Calculations with MACE-MPA-0 in MACE 0.3.16 provided the density and bulk modulus of the 12 crystals that contain nitrogen in the table.

| crystal | structure | density (g/cm³) | bulk modulus (GPa) |
|---|---|---|---|
| Ta6C2N | P312 | 15.003 | 284 |
| HfTi2Nb3C3N3 | Cm | 8.028 | 267 |
| Ca3AsN | Pm-3m | 3.209 | 64 |
| Al5GaP3N3 | Cm | 3.122 | 109 |
| ZrHfN | Pmn2_1 | 9.957 | 176 |
| Ti2V2CN | Pm | 5.250 | 236 |
| Ta6CN5 | Amm2 | 14.241 | 298 |
| B5AsP2N2 | Cm | 3.700 | 187 |
| Nb5VN6 | P-6 | 7.391 | 266 |
| YAlInN3 | P2_1 | 5.183 | 126 |
| ZrInN2 | P4/mmm | 7.605 | 174 |
| Sc2AlGaIn2N6 | Cm | 5.014 | 129 |

Ta6C2N has the highest density of all entries, 15.003 g/cm³, while Al5GaP3N3 has the lowest density, 3.122 g/cm³. With some exceptions, the crystals with a higher density are also those with a higher bulk modulus. Compared with Nb5VN6, ZrHfN has a higher density (9.957 g/cm³ against 7.391 g/cm³) and nevertheless a lower bulk modulus (176 GPa against 266 GPa). Likewise, the density of YAlInN3 (5.183 g/cm³) is higher than that of B5AsP2N2 (3.700 g/cm³), while the bulk modulus of YAlInN3 (126 GPa) is lower than that of B5AsP2N2 (187 GPa).